Calculated change in volume per atom, distance to the site's neighbours and maximum gap near the Fermi level for point defects in crystals that contain gallium

The table below gives change in volume per atom, distance to the site's neighbours and maximum gap near the Fermi level for 7 point defects in crystals that contain gallium, all calculated with PBEsol using the unnamed code.

| crystal | crystal structure | defect | change in volume (%) | mean distance to neighbours (Å) | max. gap near the Fermi level (eV) |
|---|---|---|---|---|---|
| AlGa2N3 | Imm2 | 10% Sn | 2.96 | 2.09 | 2.0 |
| Ga2S3 | P6_1 | In-doped, cell of 30 atoms | 1.97 | 2.47 | 1.6 |
| GaN | wurtzite | Eu-doped, cell of 36 atoms | 3.08 | 2.22 | 1.3 |
| GaInS3 | R3c | Pb-doped, cell of 40 atoms | 3.25 | 2.73 | 0.4 |
| GaInO3 | P6_3/mmc | 25% Pb | 3.13 | 2.31 | 0.4 |
| GaAlSb2 | P3m1 | Mg-doped, cell of 48 atoms | 0.50 | 2.73 | 0.3 |
| GaAs | Cmc2_1 | Te-doped, +1% biaxial strain in the (10-10) plane, cell of 32 atoms | 1.10 | 2.69 | 0.3 |

Crystals with a larger maximum gap near the Fermi level mostly have a smaller distance to the site's neighbours, though not in every case. One case against the trend: for Pb-doped GaInS3 the maximum gap near the Fermi level is 0.4 eV and the distance to the site's neighbours is 2.73 Å, for Te-doped GaAs the maximum gap near the Fermi level is 0.3 eV and the distance to the site's neighbours is 2.69 Å. The larger maximum gap near the Fermi level here comes with the larger distance to the site's neighbours.